## Calculated density of states near the Fermi level and maximum atomic spin moment, point defects in crystals that contain cobalt

Calculated values of density of states near the Fermi level and maximum atomic spin moment for 19 point defects in crystals that contain cobalt are given below. All runs used PBEsol in the unnamed plane-wave code.

| crystal | crystal structure | defect | DOS within 0.4 eV of the Fermi level (states/eV per atom) | max. spin moment of an atom (μB) |
|---|---|---|---|---|
| CoSi | CsCl type | 12.5% Zn | 0.760 | 0.001 |
| TaCo2 | cubic Laves | Sc-doped, cell of 24 atoms | 1.359 | 0.394 |
| Ti5In2CoN2 | I4/mmm | 5% Zr | 0.973 | 0.520 |
| CoSe | NiAs type | Sb-doped, cell of 36 atoms | 0.917 | 0.803 |
| NbAlCo2 | Heusler | H interstitial, cell of 33 atoms | 0.566 | 1.018 |
| In2CoAu2 | P3m1 | close pair of Cu dopants, cell of 30 atoms | 0.773 | 1.021 |
| Co2NiMo2 | I4/mmm | Zn-doped, cell of 25 atoms | 1.143 | 1.044 |
| FeCoB2 | Pmn2_1 | Co-on-Fe antisite, cell of 32 atoms | 0.668 | 1.084 |
| Co6Ru | C2/m | 16.7% Al | 1.317 | 1.401 |
| Al6CoNiRu4 | Cmmm | Co-on-Al antisite (14-fold site), cell of 36 atoms | 0.616 | 1.439 |
| Co3Ag3Sb2 | P4mm | 12.5% Sn | 0.892 | 1.557 |
| Co | fcc | far pair of Pb dopants, cell of 27 atoms | 1.100 | 1.667 |
| Co2Cu | P2/m | 8.33% Pd | 1.117 | 1.701 |
| LiCo2 | P6_3/mmc | Co vacancy (site 1 of 2), cell of 35 atoms | 0.986 | 1.764 |
| Co3Si | P6_3/mmc | Mn-doped, cell of 24 atoms | 1.270 | 2.022 |
| FeCo8Ni3 | P-31m | Ni-on-Co antisite (next to 8 Co, 1 Fe and 3 Ni), cell of 36 atoms | 1.098 | 2.479 |
| Fe6CoPt | R-3m | Fe vacancy (next to 3 Co, 10 Fe and 1 Pt), cell of 31 atoms | 0.807 | 2.742 |
| Fe5Co2Ni2Pt | P4mm | 20% Au | 0.941 | 2.772 |
| GaFeCo2 | Heusler | Si-doped, cell of 32 atoms | 0.540 | 2.791 |

No clear tendency linked the density of states near the Fermi level to the maximum atomic spin moment among these crystals. The density of states near the Fermi level was highest for Sc-doped TaCo2 (1.359 states/eV per atom) and lowest for Si-doped GaFeCo2 (0.540 states/eV per atom).